The table below lists the maximum atomic spin moment, surface energy and density of states near the Fermi level of 8 films with (110) faces, calculated with PBEsol in GPAW 26.7.0.

| crystal | crystal structure | film | max. spin moment of an atom (μB) | surface energy (J/m²) | DOS within 0.2 eV of the Fermi level (states/eV per atom) |
|---|---|---|---|---|---|
| Ga3Co2Ir(110) | P4/mmm | 6.2 Å | 0.4 | 1.657 | 0.77 |
| MnTe(110) | rock salt | 7.9 Å | 4.0 | 0.630 | 0.79 |
| VPtSi(110) | half-Heusler | 6.1 Å | 1.2 | 1.968 | 0.83 |
| MnCoNiPd(110) | Pmm2 | 8.5 Å | 3.6 | 1.978 | 0.98 |
| MnRh(110) | CsCl type | 8.5 Å | 3.6 | 2.247 | 1.05 |
| FeNi2Pt(110) | Imma | 4.2 Å | 2.9 | 2.085 | 1.09 |
| Co(110) | fcc | 9.8 Å | 1.8 | 2.927 | 1.10 |
| CoNi(110) | P4/mmm | 8.6 Å | 1.9 | 2.825 | 1.29 |

The largest maximum atomic spin moment belongs to MnTe(110), and the smallest to Ga3Co2Ir(110). The maximum atomic spin moment and the surface energy vary largely independently of each other across the table. For the 3 crystals that contain manganese, the mean maximum atomic spin moment is 3.7 μB, while the other crystals average 1.6 μB.